The density of states near the Fermi level and change in volume per atom of point defects in crystals that contain tin

The table below lists the density of states near the Fermi level and change in volume per atom of 8 point defects in crystals that contain tin, which we calculate with LDA in SIESTA.

| crystal | crystal structure | defect | DOS within 0.4 eV of the Fermi level (states/eV per atom) | change in volume (%) |
|---|---|---|---|---|
| CuPd2Sn | Pmmm | 12.5% Au | 0.45 | 1.615 |
| Mg6SnAs | Amm2 | 16.7% Ag | 0.32 | -6.489 |
| Au5Sn | R32 | 20% Ga | 0.31 | 2.047 |
| Sn4Te3S5 | Cm | 12.5% Al | 0.30 | -2.045 |
| Li2CuSn | F-43m | 12.5% Ni | 0.27 | -0.680 |
| SiSn | R-3m | 12.5% Al | 0.21 | -3.232 |
| CdSn5O6 | Pmm2 | F-doped, cell of 24 atoms | 0.13 | 0.043 |
| SnO | Pmmn | 12.5% Ga, −1.6% biaxial strain in the (100) plane | 0.13 | -2.924 |

The change in volume per atom is largest for Au5Sn with 20% Ga, at 2.047 %, and smallest for Mg6SnAs with 16.7% Ag, at -6.489 %. We find no clear connection between the change in volume per atom and the density of states near the Fermi level of these crystals.